### Results for films with (001) faces: ionisation energy and surface energy

The table lists the ionisation energy and surface energy of 14 films with (001) faces. All values were calculated with PBEsol in VASP.

\begin{tabular}{lrrrr}
\hline
crystal & crystal structure & film & ionisation energy (eV) & surface energy (J/m²) \\
\hline
SiGeN2O(001) & P2\_1 & 19.3 Å & 6.542 & 1.59 \\
ScGaO3(001) & Pnma & 7.5 Å & 6.592 & 1.51 \\
Mg2ZnO3(001) & C2/m & 17.0 Å & 5.593 & 1.44 \\
RhAsTe(001) & P2\_13 & 12.3 Å & 4.806 & 1.05 \\
Hf3SnO8(001) & Immm & 6.8 Å & 7.622 & 0.99 \\
TiO2(001) & P2\_1/c & 7.4 Å & 7.725 & 0.88 \\
ZnF2(001) & rutile & 7.8 Å & 7.486 & 0.76 \\
NaVO3(001) & C2/c & 11.1 Å & 6.850 & 0.44 \\
BaO(001) & rock salt & 14.0 Å & 3.170 & 0.38 \\
BaCl2(001) & Pnma & 18.7 Å & 6.562 & 0.28 \\
TaCuS3(001) & Pnma & 11.7 Å & 5.519 & 0.22 \\
LiAgF4(001) & P2\_1/c & 8.1 Å & 8.825 & 0.20 \\
KH(001) & rock salt & 22.4 Å & 3.841 & 0.15 \\
Rb2CaH4(001) & I4/mmm & 7.3 Å & 3.944 & 0.14 \\
\hline
\end{tabular}

SiGeN2O(001) has the highest surface energy of the table, 1.59 J/m². Rb2CaH4(001) has the lowest, 0.14 J/m². The surface energy and the ionisation energy show no clear relation in this table. Split the table into the 7 crystals that contain oxygen and the others. The mean surface energy is 1.03 J/m² in the first group. It is 0.40 J/m² in the second.